We consider 10 crystals that contain indium. Their band gap, mean nearest-neighbour distance and density were computed in the unnamed code at the r2SCAN level and are listed below. The mean atomic mass is not a result of the calculations. It follows directly from the formula.

| crystal | structure | band gap (eV) | mean nearest-neighbour distance (Å) | mean atomic mass (u) | density (g/cm³) |
|---|---|---|---|---|---|
| Mg2AlIn | P2/m | 0.000 | 3.02 | 48 | 3.714 |
| In3Bi2P | P3m1 | 0.000 | 2.74 | 132 | 6.460 |
| InCu2 | cubic Laves | 0.000 | 2.64 | 81 | 9.148 |
| In4SbAsP2 | Cm | 0.000 | 2.60 | 90 | 5.199 |
| In3As2P | Imm2 | 0.368 | 2.59 | 88 | 5.278 |
| InAgPBr | I2_12_12_1 | 0.893 | 2.52 | 83 | 4.829 |
| Ga2InAg3S6 | C2/m | 1.398 | 2.39 | 64 | 4.942 |
| In2O3 | Pbcn | 1.581 | 2.14 | 56 | 7.471 |
| Ga7InN8 | P3m1 | 1.866 | 1.96 | 45 | 6.259 |
| Al2Ga3InN6 | P31m | 2.564 | 1.93 | 38 | 5.498 |

Consider the 3 crystals that contain gallium. Their mean band gap is 1.943 eV. The remaining crystals average 0.406 eV. An inverse trend is visible. Crystals with a larger band gap mostly show a smaller mean nearest-neighbour distance.